**Values of band gap, ionisation energy and surface energy in films that contain sulfur**

The table lists the band gap, ionisation energy and surface energy of 11 films that contain sulfur, calculated with PBEsol in VASP.

| crystal | crystal structure | film | band gap (eV) | ionisation energy (eV) | surface energy (J/m²) |
|---|---|---|---|---|---|
| Zn3HgS4(010) | Cm | 3.9 Å | 2.545 | 6.167 | 0.3 |
| LiAlS2(11-20) | R3m | 9.4 Å | 2.025 | 5.972 | 0.4 |
| Mg5Se2S3(010) | Cm | 6.1 Å | 2.775 | 5.958 | 0.6 |
| InAgS2(11-20) | P3m1 | 4.1 Å | 1.964 | 5.887 | 0.2 |
| CdHg4S5(11-20) | R3m | 4.1 Å | 1.358 | 5.572 | 0.2 |
| Li2Ga2Se3S(010) | Cm | 9.8 Å | 1.032 | 5.456 | 0.2 |
| Hg5Se2S3(11-20) | R3m | 4.2 Å | 1.300 | 5.404 | 0.2 |
| Cd2PbS3(100) | Imm2 | 6.3 Å | 1.550 | 5.146 | 0.3 |
| Mg5TeS4(100) | I-4m2 | 8.3 Å | 1.844 | 5.139 | 0.5 |
| SnS(010) | Pnma | 6.0 Å | 0.669 | 4.944 | 0.5 |
| CaFeSO(11-20) | P6_3mc | 3.7 Å | 0.368 | 3.992 | 0.7 |

The ionisation energy ranges from 3.992 eV for CaFeSO(11-20) to 6.167 eV for Zn3HgS4(010). Across the table, ionisation energy and band gap largely rise together. Compare Li2Ga2Se3S(010) and Mg5TeS4(100): ionisation energy 5.456 eV and 5.139 eV, band gap 1.032 eV and 1.844 eV. Despite the higher ionisation energy, Li2Ga2Se3S(010) has the smaller band gap.